Table of maximum zone-centre phonon frequencies without LO shift for crystals that contain oxygen

The following table contains calculated maximum zone-centre phonon frequencies without LO shift for 11 crystals that contain oxygen. The calculations were done with PET-OMat-S in UPET. Note on the mean atomic mass: it follows from the formula and does not depend on the calculations.

| crystal | max. phonon at Γ, no LO shift (cm⁻¹) | mean atomic mass (u) |
|---|---|---|
| La4NiS6O (P6_3mc) | 362 | 68.6 |
| La2AlNiO6 (P4/mmm) | 653 | 45.9 |
| VSn3O8 (P2) | 697 | 44.6 |
| LaScAl2O6 (I-42m) | 746 | 33.4 |
| MgMoPb2O6 (I4/m) | 747 | 63.1 |
| KYTaBiO6 (P4mm) | 756 | 61.4 |
| Ca2TiSnO6 (P4/mmm) | 787 | 34.3 |
| VPbO4 (I4_1/amd) | 791 | 53.7 |
| Sr2ZrTiO6 (P4/mmm) | 796 | 41.0 |
| Li2WSnO6 (R3) | 830 | 41.2 |
| Ta3VO10 (Amm2) | 1004 | 53.8 |

Of the crystals in the table, Ta3VO10 has the highest maximum zone-centre phonon frequency without LO shift (1004 cm⁻¹) and La4NiS6O the lowest (362 cm⁻¹). For these crystals, knowing the mean atomic mass says little about the maximum zone-centre phonon frequency without LO shift. Of the crystals in the table, 3 contain lanthanum. Their mean maximum zone-centre phonon frequency without LO shift is 587 cm⁻¹, while that of the others is 801 cm⁻¹.